### Table of maximum atomic spin moments for crystals of space group P-31m

What follows is a table of maximum atomic spin moments for 7 crystals of space group P-31m, computed with HSE06 in the unnamed code. The mean atomic mass is fixed by the formula, so it is not something the calculations produced.

\begin{tabular}{lrr}
\hline
crystal & mean atomic mass (u) & max. spin moment of an atom (μB) \\
\hline
CaCo2O6 & 28 & 1.1 \\
CaRh2O6 & 38 & 0.9 \\
Fe7Ni2 & 56 & 3.2 \\
CaIr2O6 & 58 & 0.9 \\
Ni2Rh7 & 93 & 1.4 \\
Mn2Ir7 & 162 & 4.2 \\
Fe2Ir7 & 162 & 3.6 \\
\hline
\end{tabular}

As a rough guide, the crystals whose maximum atomic spin moment is larger are mostly also the ones whose mean atomic mass is higher. The tendency does not hold for CaCo2O6 and CaIr2O6. Although CaCo2O6 has a larger maximum atomic spin moment (1.1 μB against 0.9 μB), its mean atomic mass (28 u) is lower than that of CaIr2O6 (58 u). If you separate out the 3 crystals that contain calcium, their mean maximum atomic spin moment is 1.0 μB, compared with 3.1 μB for the rest.